Computed densities of states near the Fermi level for crystals that contain silver

This table collects r2SCAN+rVV10 results for the densities of states near the Fermi level of 7 crystals that contain silver. I performed the calculations with the unnamed code. The structures used here had been relaxed beforehand with PBE, a different method. Unlike the other columns, the mean atomic mass requires no calculation and is derived from the formula alone.

```
crystal,structure,DOS within 0.2 eV of the Fermi level (states/eV per atom),mean atomic mass (u)
AlAg6Sn,Pmm2,0.28,99
InCoAgSb,Pmn2_1,0.36,101
AlAg6As,Pmm2,0.26,94
CuAg5Sn2,Pmm2,0.28,105
AlAg6Bi,Pmm2,0.27,110
AlAg6Sb,Pmm2,0.27,99
AlCoAgSb,Pmn2_1,0.52,79
```

Within this table, the density of states near the Fermi level and the mean atomic mass appear to be unrelated. The density of states near the Fermi level ranges from 0.26 states/eV per atom for AlAg6As to 0.52 states/eV per atom for AlCoAgSb. The 3 crystals that contain antimony have a mean density of states near the Fermi level of 0.38 states/eV per atom, against 0.27 states/eV per atom for the rest.